### Calculated density of states near the Fermi level, outward shift of the neighbours and maximum shift of a host atom of aluminium vacancies

We begin with a table of 13 aluminium vacancies, giving the density of states near the Fermi level, outward shift of the neighbours and maximum shift of a host atom of each as calculated with PBEsol in the unnamed program.

| crystal | crystal structure | defect | DOS within 0.4 eV of the Fermi level (states/eV per atom) | mean outward shift of neighbours (Å) | max. shift of a host atom (Å) |
|---|---|---|---|---|---|
| AlRu | CsCl type | Al vacancy, cell of 31 atoms | 0.828 | -0.07 | 0.07 |
| ThAl3 | P6_3/mmc | Al vacancy, cell of 23 atoms | 0.488 | -0.02 | 0.05 |
| Nb2AlC | P6_3/mmc | Al vacancy, cell of 31 atoms | 0.461 | -0.01 | 0.07 |
| Ti3Ta3Al2C4 | P3m1 | Al vacancy (next to 6 Al and 6 Ti), cell of 47 atoms | 0.425 | -0.01 | 0.05 |
| Al | fcc | Al vacancy, cell of 35 atoms | 0.415 | -0.06 | 0.06 |
| Al2Ni3Cu3 | P-4m2 | Al vacancy, cell of 31 atoms | 0.412 | -0.04 | 0.09 |
| ThLuAl6 | P-6m2 | Al vacancy (12-fold site), cell of 23 atoms | 0.397 | -0.01 | 0.05 |
| Al5Rh2 | P6_3/mmc | Al vacancy (next to 8 Al and 4 Rh), cell of 27 atoms | 0.310 | -0.05 | 0.13 |
| Al2NiO4 | spinel | Al vacancy, cell of 27 atoms | 0.305 | 0.18 | 0.23 |
| Al3GaSbN3 | – | Al vacancy (site 3 of 3), sheet, cell of 31 atoms | 0.289 | 0.19 | 0.62 |
| AlP | NiAs type | Al vacancy, cell of 71 atoms | 0.280 | 0.04 | 0.20 |
| Al4Cu9 | P-43m | Al vacancy (11-fold site), cell of 51 atoms | 0.241 | -0.10 | 0.34 |
| MgAl3B8 | Pmmm | Al vacancy (site 2 of 2), cell of 47 atoms | 0.113 | 0.01 | 0.10 |

The maximum shift of a host atom and the density of states near the Fermi level broadly move in opposite directions: the crystals with a larger maximum shift of a host atom are, for the most part, those with a lower density of states near the Fermi level. Compare the Al vacancy in AlRu with the Al vacancy in ThLuAl6: the Al vacancy in AlRu has the larger maximum shift of a host atom, 0.07 Å as against 0.05 Å, and yet its density of states near the Fermi level (0.828 states/eV per atom) is higher than that of the Al vacancy in ThLuAl6 (0.397 states/eV per atom). A further case runs against the trend. For the Al vacancy in Al2NiO4 the maximum shift of a host atom is 0.23 Å and for the Al vacancy in MgAl3B8 it is 0.10 Å, so the Al vacancy in Al2NiO4 has the larger maximum shift of a host atom. Even so, the density of states near the Fermi level of the Al vacancy in Al2NiO4, 0.305 states/eV per atom, is higher than the 0.113 states/eV per atom of the Al vacancy in MgAl3B8. Looking down the density of states near the Fermi level column, the values run from 0.113 states/eV per atom for the Al vacancy in MgAl3B8 up to 0.828 states/eV per atom for the Al vacancy in AlRu.